Here we collect calculated values of the effective electron mass and effective hole mass for 15 crystals of three elements. Every value comes from GLLB-SC calculations run in GPAW 26.7.0. The geometries used here come from an earlier relaxation with PBEsol.

```json
[
  {"crystal": "AlInAs2 (P3m1)", "electron mass (mₑ)": 0.077, "hole mass (mₑ)": 0.219},
  {"crystal": "ZnCdTe2 (R3m)", "electron mass (mₑ)": 0.095, "hole mass (mₑ)": 0.209},
  {"crystal": "Si3GeSn2 (I-4m2)", "electron mass (mₑ)": 0.105, "hole mass (mₑ)": 0.118},
  {"crystal": "MgZn5Se6 (P3m1)", "electron mass (mₑ)": 0.135, "hole mass (mₑ)": 0.377},
  {"crystal": "Cu2AuI3 (P3m1)", "electron mass (mₑ)": 0.141, "hole mass (mₑ)": 0.450},
  {"crystal": "Zn3Te2S (P3m1)", "electron mass (mₑ)": 0.157, "hole mass (mₑ)": 0.241},
  {"crystal": "GaAl3As4 (P-43m)", "electron mass (mₑ)": 0.157, "hole mass (mₑ)": 0.242},
  {"crystal": "AlInS3 (R3c)", "electron mass (mₑ)": 0.217, "hole mass (mₑ)": 0.722},
  {"crystal": "MgZn2O3 (P3m1)", "electron mass (mₑ)": 0.341, "hole mass (mₑ)": 1.096},
  {"crystal": "Sc2AlN3 (C2/m)", "electron mass (mₑ)": 0.372, "hole mass (mₑ)": 0.452},
  {"crystal": "Si2GeN4 (P2_1/m)", "electron mass (mₑ)": 0.405, "hole mass (mₑ)": 1.389},
  {"crystal": "SrMgF4 (R-3m)", "electron mass (mₑ)": 0.573, "hole mass (mₑ)": 2.066},
  {"crystal": "HfSiO4 (Cmmm)", "electron mass (mₑ)": 0.596, "hole mass (mₑ)": 2.042},
  {"crystal": "Zn3WN4 (Pmc2_1)", "electron mass (mₑ)": 0.939, "hole mass (mₑ)": 1.693},
  {"crystal": "TiCoSb (half-Heusler)", "electron mass (mₑ)": 1.645, "hole mass (mₑ)": 0.719}
]
```

- The largest effective electron mass in the table belongs to TiCoSb, at 1.645 mₑ, and the smallest to AlInAs2, at 0.077 mₑ.
- As a general trend, a crystal with a larger effective electron mass tends to have a larger effective hole mass too.
- Compare TiCoSb with Si2GeN4. The effective electron mass is 1.645 mₑ for TiCoSb and 0.405 mₑ for Si2GeN4, so TiCoSb has the larger effective electron mass, but its effective hole mass is smaller: 0.719 mₑ against 1.389 mₑ.
- Si3GeSn2 also departs from the pattern when set against AlInAs2: its effective electron mass is larger (0.105 mₑ against 0.077 mₑ), yet its effective hole mass is smaller (0.118 mₑ against 0.219 mₑ).